Below are the band gaps of 13 crystals of space group R-3c. They come from HSE06@PBE calculations in GPAW. We used structures relaxed with PBE. Unlike the other columns, the mean atomic mass needs no calculation. The formula gives it.

```
crystal,band gap (eV),mean atomic mass (u)
Al2O3,7.69,20.4
CaCO3,7.13,20.0
LuAlO3,6.86,50.0
InF3,6.06,43.0
ZnCO3,5.67,25.1
LiNO3,5.14,13.8
LiTaO3,5.09,47.2
Cs4PbBr6,4.80,110.8
CdCO3,4.38,34.5
Al2S3,3.36,30.0
AlH3,3.25,7.5
GaInO3,2.65,46.5
RhH3,0.21,26.5
```

The largest band gap in the table belongs to Al2O3 (7.69 eV). The smallest band gap belongs to RhH3 (0.21 eV). The band gap does not follow the mean atomic mass in any clear way here. For the 8 crystals that contain oxygen, the band gap averages 5.58 eV. The remaining crystals average 3.54 eV.